### Shear modulus, density and transverse speed of sound of crystals of space group Cm

Below are the shear modulus, density and transverse speed of sound of 13 crystals of space group Cm. The values come from PBEsol calculations done in the unnamed plane-wave code, not from measurement.

```json
[
  {"crystal": "Ga3BSb3N", "shear modulus (GPa)": 22, "density (g/cm³)": 5.793, "transverse speed of sound (km/s)": 2.0},
  {"crystal": "AlIn2BiAs2", "shear modulus (GPa)": 24, "density (g/cm³)": 5.865, "transverse speed of sound (km/s)": 2.0},
  {"crystal": "Ga3In3Sb5As", "shear modulus (GPa)": 25, "density (g/cm³)": 5.621, "transverse speed of sound (km/s)": 2.1},
  {"crystal": "Na3Y3Se5S", "shear modulus (GPa)": 27, "density (g/cm³)": 4.316, "transverse speed of sound (km/s)": 2.5},
  {"crystal": "AlGaIn2As4", "shear modulus (GPa)": 33, "density (g/cm³)": 5.137, "transverse speed of sound (km/s)": 2.5},
  {"crystal": "HfTiPb2N4", "shear modulus (GPa)": 36, "density (g/cm³)": 8.707, "transverse speed of sound (km/s)": 2.0},
  {"crystal": "AlGaIn2AsP3", "shear modulus (GPa)": 38, "density (g/cm³)": 4.400, "transverse speed of sound (km/s)": 2.9},
  {"crystal": "Na2LiSc3N3Cl3", "shear modulus (GPa)": 40, "density (g/cm³)": 3.032, "transverse speed of sound (km/s)": 3.7},
  {"crystal": "Al2BSb2As", "shear modulus (GPa)": 42, "density (g/cm³)": 4.605, "transverse speed of sound (km/s)": 3.0},
  {"crystal": "AlInBAs3", "shear modulus (GPa)": 45, "density (g/cm³)": 5.017, "transverse speed of sound (km/s)": 3.0},
  {"crystal": "Sc2GeSnO7", "shear modulus (GPa)": 45, "density (g/cm³)": 4.469, "transverse speed of sound (km/s)": 3.2},
  {"crystal": "Si2C", "shear modulus (GPa)": 88, "density (g/cm³)": 2.832, "transverse speed of sound (km/s)": 5.6},
  {"crystal": "Zr3HfSi8", "shear modulus (GPa)": 102, "density (g/cm³)": 5.783, "transverse speed of sound (km/s)": 4.2}
]
```

The highest density belongs to HfTiPb2N4, at 8.707 g/cm³. The lowest belongs to Si2C, at 2.832 g/cm³. As a rule, the density tends to be lower where the transverse speed of sound is higher. Against the tendency, the density of Zr3HfSi8 is higher than that of Na3Y3Se5S (5.783 g/cm³ against 4.316 g/cm³), even though Zr3HfSi8 has the higher transverse speed of sound (4.2 km/s against 2.5 km/s).